**Crystals of two elements: densities of states near the Fermi level**

Using LDA in Elk 10.4.9, we calculated the densities of states near the Fermi level of 18 crystals of two elements, and the results are listed below. The geometries come from an earlier relaxation with PBE. Unlike the other columns, the mean atomic mass comes straight from the formula rather than from the calculations.

```
crystal    structure  DOS within 0.2 eV of the Fermi level (states/eV per atom)  mean atomic mass (u)
SrIr2    cubic Laves                                                       1.08                 157.4
WMo             R-3m                                                       0.82                 139.9
ZrP2          P6/mmm                                                       0.65                  51.1
MoC        rock salt                                                       0.64                  54.0
GaAs       rock salt                                                       0.58                  72.3
GaP        rock salt                                                       0.56                  50.3
WMo             Imma                                                       0.55                 139.9
InSi        wurtzite                                                       0.52                  71.5
Nb3N2           R-3m                                                       0.45                  61.3
MgAl            R-3m                                                       0.41                  25.6
TaSi2         P6_222                                                       0.34                  79.0
HfN        rock salt                                                       0.31                  96.2
AlAg            Pmmn                                                       0.25                  67.4
ScSb       rock salt                                                       0.19                  83.4
GaBi     zinc blende                                                       0.14                 139.4
ZrB2          P6/mmm                                                       0.11                  37.6
TaN            P-62m                                                       0.10                  97.5
WSi2          I4/mmm                                                       0.09                  80.0
```

The table spans density of states near the Fermi level values from 0.09 states/eV per atom for WSi2 up to 1.08 states/eV per atom for SrIr2. No clear pattern connects mean atomic mass with density of states near the Fermi level across the table.